**Mean nearest-neighbour distance and formation energy of crystals of four elements**

Here we look at 13 crystals of four elements. Their mean nearest-neighbour distance and formation energy, given in the table, come from calculations with PBE carried out in VASP. The mean atomic mass is simply obtained from the formula of each crystal, not from the calculations.

\begin{tabular}{lrrrr}
\hline
crystal & structure & mean nearest-neighbour distance (Å) & mean atomic mass (u) & formation energy (eV/atom) \\
\hline
K2WBr2Cl4 & I4/mmm & 2.681 & 63 & -1.250 \\
MnHgPb2O4 & P4/mmm & 2.255 & 92 & -1.109 \\
Sc2Al3InN6 & Cm & 2.098 & 31 & -1.036 \\
RbKCd2O3 & R-3m & 2.438 & 57 & -0.780 \\
SrCu2PbSe4 & Ama2 & 2.583 & 92 & -0.643 \\
Al7Ni2Cu3Ru2 & P4mm & 2.553 & 50 & -0.485 \\
In3Au2Pd2Sn & Pmm2 & 2.813 & 134 & -0.323 \\
Ga4In2Sb3As3 & P3m1 & 2.613 & 92 & -0.192 \\
In4SbAs2P & Pmm2 & 2.658 & 95 & -0.191 \\
CuAgAsS3 & Cc & 2.324 & 57 & -0.104 \\
AlGa4In3N8 & R-3m & 2.181 & 48 & 0.067 \\
ScRe5Sn2C2 & I4/mmm & 2.264 & 124 & 0.282 \\
In2BSbP2 & I4mm & 2.373 & 71 & 0.474 \\
\hline
\end{tabular}

If we compare the formation energy with the mean atomic mass, no clear pattern emerges from these crystals. Averaging the formation energy over the 3 crystals that contain antimony gives 0.030 eV/atom, compared with −0.538 eV/atom for the rest.